The basal-plane lattice thermal conductivity at 300 K, estimated Vickers hardness, elastic constant C12 and longitudinal speed of sound below were calculated for 18 crystals of space group I-4m2 that contain phosphorus with PET-OMat-S, using UPET 0.3.1.

```
crystal     basal-plane lattice thermal conductivity at 300 K (W/(m K))  estimated Vickers hardness (GPa)  C12 (GPa)  longitudinal speed of sound (km/s)
In2BP3                                                            10.81                               5.8       38.1                                5.40
In3SbP2                                                           12.25                               3.6       20.7                                4.03
AlIn2Sb2P                                                         16.13                               3.7       20.1                                4.11
Al2InP2N                                                          16.66                               6.6       52.8                                6.34
AlGa2Sb2P                                                         18.88                               4.9       19.2                                4.59
AlGa2SbP2                                                         19.11                               5.6       25.0                                5.28
AlIn2AsP2                                                         20.38                               5.0       26.7                                4.96
Ga3SbP2                                                           22.53                               5.7       22.6                                4.93
AlGa2AsP2                                                         28.16                               6.8       26.2                                5.85
Al2In3P5                                                          30.20                               5.6       28.0                                5.54
Al2InAsP2                                                         31.67                               5.8       28.6                                5.78
AlIn2P3                                                           32.91                               5.5       27.2                                5.36
In3AsP2                                                           34.35                               4.4       21.6                                4.37
AlGa2In2P5                                                        35.71                               5.9       27.4                                5.52
AlGa2As2P                                                         37.94                               6.2       23.0                                5.35
Ga2InP3                                                           49.66                               6.1       26.1                                5.39
Al3As2P                                                           49.90                               6.3       27.7                                6.32
B3PN2                                                            175.42                              31.2       69.0                               12.69
```

A higher elastic constant C12 tends to go with a higher longitudinal speed of sound. Compare In2BP3 with AlGa2AsP2. With 38.1 GPa, In2BP3 has the higher elastic constant C12 (against 26.2 GPa), yet its longitudinal speed of sound of 5.40 km/s is lower than the 5.85 km/s of AlGa2AsP2. Mean elastic constant C12: 21.5 GPa for the 5 crystals that contain antimony, 32.5 GPa for the rest. The elastic constant C12 is highest for B3PN2, at 69.0 GPa, and lowest for AlGa2Sb2P, at 19.2 GPa.